## Minimum direct gap and lattice parameter a of crystals of space group P-43m that contain sulfur, calculated values

For 9 crystals of space group P-43m that contain sulfur, the minimum direct gap and lattice parameter a were computed with LDA in SIESTA. The table shows them. The mean atomic mass is not an output of the calculations but is fixed by the formula.

```
crystal	minimum direct gap (eV)	mean atomic mass (u)	a (Å)
Li3TaS4	3.36	41.3	5.915
NbCu3S4	2.13	51.5	5.371
Zn4SeS3	2.01	54.6	5.411
Zn3CdS4	1.93	54.6	5.445
Zr3HfS8	0.72	59.1	6.172
TaCu3S4	2.39	62.5	5.374
ZnCd3S4	1.37	66.4	5.628
TaAu3S4	1.39	112.5	5.825
Tl4SnS4	1.00	118.3	6.279
```

The mean atomic mass and the minimum direct gap mostly run opposite: where the mean atomic mass is higher, the minimum direct gap tends to be smaller. Compare TaAu3S4 with Zr3HfS8: mean atomic mass 112.5 u against 59.1 u, minimum direct gap 1.39 eV against 0.72 eV. The mean atomic mass of TaAu3S4 is higher, and still its minimum direct gap is larger. TaCu3S4 and Zn3CdS4 do not fit the tendency either. With 62.5 u, the mean atomic mass of TaCu3S4 is higher than the 54.6 u of Zn3CdS4, but the minimum direct gap of TaCu3S4 is larger, at 2.39 eV against 1.93 eV. Of the crystals, 3 contain tantalum. Their mean minimum direct gap is 2.38 eV, that of the others 1.53 eV. The minimum direct gap ranges from 0.72 eV for Zr3HfS8 to 3.36 eV for Li3TaS4.